Table of net spin moment per atom, density of states near the Fermi level and work function for films with (0001) faces that contain cobalt

The table holds calculated net spin moment per atom, density of states near the Fermi level and work function. It covers 6 films with (0001) faces that contain cobalt. The method is PBE, and the program is VASP. The crystal structures were relaxed with PBEsol before these calculations.

| crystal | crystal structure | film | net moment per atom (μB) | DOS within 0.2 eV of the Fermi level (states/eV per atom) | work function (eV) |
|---|---|---|---|---|---|
| Co(0001) | P6_3/mmc | 4.0 Å | 1.676 | 0.78 | 5.018 |
| Co3Cu2(0001) | – | 10 Å, Cu at the surface | 0.955 | 0.81 | 4.957 |
| Co3Pd2(0001) | – | 10 Å, Pd at the surface | 1.088 | 1.07 | 4.976 |
| Co3Ni2(0001) | – | 10 Å, Ni at the surface | 1.242 | 1.21 | 4.950 |
| Co2Rh3(0001) | – | 11 Å, Co at the surface | 0.943 | 1.64 | 4.696 |
| Co3Ru(0001) | P6_3/mmc | 8.0 Å | 0.945 | 1.83 | 5.065 |

- The net spin moments per atom mostly run against the densities of states near the Fermi level. A crystal with a higher density of states near the Fermi level usually has a smaller net spin moment per atom.
- Compare Co3Ni2(0001) with Co3Cu2(0001). The density of states near the Fermi level of Co3Ni2(0001), 1.21 states/eV per atom, is higher than the 0.81 states/eV per atom of Co3Cu2(0001). The net spin moment per atom of Co3Ni2(0001), 1.242 μB, is larger than the 0.955 μB of Co3Cu2(0001). This goes against the tendency.
- The net spin moment per atom ranges from 0.943 μB for Co2Rh3(0001) to 1.676 μB for Co(0001).